**Calculated maximum zone-centre phonon frequency without LO shift, minimum optical phonon frequency and Debye temperature of crystals that contain carbon**

We calculated the maximum zone-centre phonon frequency without LO shift, minimum optical phonon frequency and Debye temperature of 9 crystals that contain carbon with r2SCAN. The calculations used the unnamed code. The table gives the results.

| crystal | structure | max. phonon at Γ, no LO shift (cm⁻¹) | min. optical phonon at Γ (cm⁻¹) | elastic Debye temperature (K) |
|---|---|---|---|---|
| RbSeCF3 | P2_1/c | 1062.8 | 19.76 | 134 |
| WMoC | I-4m2 | 749.4 | 127.97 | 541 |
| WMoC | I4_1md | 727.3 | 120.80 | 541 |
| VWC | Pmn2_1 | 721.8 | 135.37 | 546 |
| TaNb2VC4 | I-4m2 | 673.0 | 163.36 | 731 |
| TaNb2C3 | P-3m1 | 656.0 | 114.59 | 693 |
| Ti4CN3 | P4/mmm | 632.6 | 206.03 | 970 |
| Nb4Ru2CN | P-3m1 | 628.6 | 43.00 | 420 |
| WC | WC type | 618.9 | 568.91 | 657 |

The Debye temperature ranges from 134 K for RbSeCF3 to 970 K for Ti4CN3. In most cases, a higher minimum optical phonon frequency goes with a higher Debye temperature. WMoC (I-4m2) and TaNb2C3 go against this trend. The minimum optical phonon frequency of WMoC (I-4m2) is higher (127.97 cm⁻¹ against 114.59 cm⁻¹). Yet its Debye temperature is lower: 541 K against 693 K. Another exception involves WC and TaNb2VC4. WC has the higher minimum optical phonon frequency, with 568.91 cm⁻¹ compared with 163.36 cm⁻¹ for TaNb2VC4. Even so, its Debye temperature of 657 K is lower than the 731 K of TaNb2VC4.